What follows is a table of 13 films that contain iron. The density of states near the Fermi level and net spin moment per atom in it were calculated at the PBE level with GPAW 26.7.0.

| crystal | crystal structure | film | DOS within 0.2 eV of the Fermi level (states/eV per atom) | net moment per atom (μB) |
|---|---|---|---|---|
| FeRu(110) | CsCl type | 10.5 Å | 1.436 | 1.59 |
| Fe2Ni5Ru3(110) | – | 9 Å, Fe at the surface | 1.298 | 0.81 |
| Fe3Ru2(111) | – | 10 Å, Ru at the surface | 1.105 | 0.91 |
| ScTaFeCo(110) | P4mm | 4.3 Å | 1.087 | 0.19 |
| AlFe3(110) | – | 8 Å, Fe at the surface | 0.985 | 1.68 |
| Fe5Ru2(001) | – | 10 Å, Ru at the surface | 0.984 | 1.83 |
| Fe3Sn2Sb4(010) | – | 10 Å, Sn at the surface | 0.906 | 0.53 |
| Mn2Fe2Ni(001) | – | 7 Å, Mn at the surface | 0.872 | 2.80 |
| VFeCoSi(110) | F-43m | 6.0 Å | 0.801 | 0.17 |
| FeNi(101) | P4/mmm | 16.5 Å | 0.774 | 1.66 |
| Ti2Fe3Co5(110) | – | 10 Å, Ti at the surface | 0.766 | 1.35 |
| TiFeSb4(100) | I422 | 10.0 Å | 0.707 | 0.34 |
| Fe2Sb3As(010) | – | 13 Å, As at the surface | 0.634 | 0.32 |

Of all the entries, Fe2Sb3As(010) has the lowest density of states near the Fermi level (0.634 states/eV per atom), while FeRu(110) has the highest (1.436 states/eV per atom). Net spin moment per atom and density of states near the Fermi level don't seem to be connected in any obvious way here.